## Crystals that contain zinc: calculated density, formation energy, band gap and mean nearest-neighbour distance

The following table summarizes the density, formation energy, band gap and mean nearest-neighbour distance calculated for 11 crystals that contain zinc, where every calculation used PBEsol in the unnamed code.

| crystal | structure | density (g/cm³) | formation energy (eV/atom) | band gap (eV) | mean nearest-neighbour distance (Å) |
|---|---|---|---|---|---|
| ZnPb6Te7 | R-3m | 8.22 | -0.32 | 0.201 | 3.1473 |
| ZnCd2Te3 | Cmc2_1 | 5.84 | -0.38 | 0.842 | 2.6877 |
| Zn3In2 | R-3m | 7.08 | 0.10 | 0.000 | 2.6735 |
| Zn3Hg3Te4Se2 | P3m1 | 6.95 | -0.28 | 0.000 | 2.6227 |
| ZnCd5Se6 | C2 | 6.34 | -0.49 | 0.000 | 2.5952 |
| ZnCdHg4Se6 | Cm | 7.31 | -0.34 | 0.000 | 2.5602 |
| MgZn3Se4 | P3m1 | 4.79 | -0.79 | 1.411 | 2.4529 |
| Zn3CdS4 | P-4m2 | 4.43 | -0.77 | 1.665 | 2.3489 |
| ZnCd5O6 | Amm2 | 6.90 | -1.07 | 0.000 | 2.1488 |
| ZnAlNO | Pmc2_1 | 4.61 | -1.53 | 1.921 | 1.8660 |
| ZnSiO3 | Imm2 | 5.38 | -2.17 | 2.538 | 1.8308 |

A smaller band gap is mostly found in crystals whose density is higher. Not all pairs follow the trend. For ZnPb6Te7, the density is higher than for Zn3Hg3Te4Se2 (8.22 g/cm³ against 6.95 g/cm³), while the band gap of ZnPb6Te7 (0.201 eV) is larger than that of Zn3Hg3Te4Se2 (0.000 eV). Averaged over the 3 crystals that contain oxygen, the band gap is 1.486 eV, compared with 0.515 eV for the others.